This table covers 16 gallium vacancies. For each of them it gives the defect formation energy, maximum shift of a host atom and outward shift of the neighbours. The values come from PET-OMat-S+D3(BJ) calculations run in UPET.

| crystal | crystal structure | defect | defect formation energy (eV) | max. shift of a host atom (Å) | mean outward shift of neighbours (Å) |
|---|---|---|---|---|---|
| Ga2SeS | P-3m1 | Ga vacancy (site 4 of 4), cell of 47 atoms | 2.588 | 1.219 | -0.65 |
| Ga4Se3S | R3m | Ga vacancy (site 3 of 4), cell of 31 atoms | 2.555 | 1.199 | -0.63 |
| CsGaS2 | C2/c | Ga vacancy, cell of 31 atoms | 3.869 | 0.987 | -0.13 |
| Ga3InSe4 | P3m1 | Ga vacancy (site 1 of 3), −1% biaxial strain in the (0001) plane, cell of 31 atoms | 2.317 | 0.869 | -0.47 |
| GaInSeS | P3m1 | Ga vacancy (next to 1 Ga and 3 S), cell of 31 atoms | 2.760 | 0.665 | 0.03 |
| AlGa2In2P5 | R3m | Ga vacancy (site 1 of 2), cell of 29 atoms | 4.228 | 0.632 | -0.21 |
| GaIn2N3 | P3m1 | Ga vacancy (site 1 of 2), cell of 35 atoms | 6.403 | 0.620 | 0.47 |
| GaInSb2 | P-4m2 | Ga vacancy (site 1 of 2), cell of 23 atoms | 1.956 | 0.499 | -0.41 |
| Al3Ga3AsP5 | P3m1 | Ga vacancy (site 3 of 3), cell of 35 atoms | 4.183 | 0.467 | -0.20 |
| GaSb | zinc blende | Ga vacancy, cell of 31 atoms | 1.561 | 0.390 | -0.39 |
| Ga2AsP | R3m | Ga vacancy (next to 3 As and 1 P), cell of 27 atoms | 3.148 | 0.376 | -0.33 |
| GaInN2 | Cm | Ga vacancy (site 2 of 3), cell of 35 atoms | 7.300 | 0.302 | 0.25 |
| GaAlP2 | Cm | Ga vacancy (site 2 of 2), cell of 31 atoms | 4.459 | 0.288 | -0.09 |
| Ga2CdO4 | spinel | Ga vacancy, cell of 27 atoms | 8.815 | 0.285 | 0.24 |
| GaInO3 | R-3 | Ga vacancy, cell of 39 atoms | 9.499 | 0.268 | 0.21 |
| AlGaO3 | R3c | Ga vacancy, cell of 39 atoms | 8.879 | 0.200 | 0.15 |

Where the defect formation energy is higher, the outward shift of the neighbours is mostly larger too. Compare the Ga vacancy in Ga2SeS with the Ga vacancy in GaSb. The Ga vacancy in Ga2SeS has the higher defect formation energy of the two, 2.588 eV against 1.561 eV. Its outward shift of the neighbours is still smaller, -0.65 Å against -0.39 Å. This pair is an exception. The defect formation energy ranges from 1.561 eV for the Ga vacancy in GaSb to 9.499 eV for the Ga vacancy in GaInO3. Defect charge: neutral. Reference for exchanged atoms: the pure elements.